# Table: mean nearest-neighbour distance and net spin moment per atom of sheets that contain chlorine

The following table covers 14 sheets that contain chlorine. It shows their calculated mean nearest-neighbour distance and net spin moment per atom, obtained with r2SCAN in the unnamed code.

```
crystal,mean nearest-neighbour distance (Å),net moment per atom (μB)
V2Br3Cl3,2.437,0.50
GaNiS2Cl2,2.305,0.03
Ga2Ni2S4Br3Cl,2.349,0.03
MgMnZn2Cl8,2.478,0.42
MnZnCl4,2.482,0.83
GaNiS2BrCl,2.333,0.03
Ti2Br3Cl3,2.487,0.25
TiCl3,2.424,0.25
V2Br3ClF2,2.229,0.50
CoCl2,2.437,1.00
Cr4Br3ClO4,2.130,1.00
CoPd5Cl2,2.609,0.59
V2Br3Cl2F,2.266,0.50
NiCl2,2.397,0.67
```

Of all the crystals here, CoPd5Cl2 has the largest mean nearest-neighbour distance, with 2.609 Å. The smallest mean nearest-neighbour distance is found for Cr4Br3ClO4, with 2.130 Å. Knowing the net spin moment per atom of a crystal here tells us little about its mean nearest-neighbour distance. The two are not clearly related.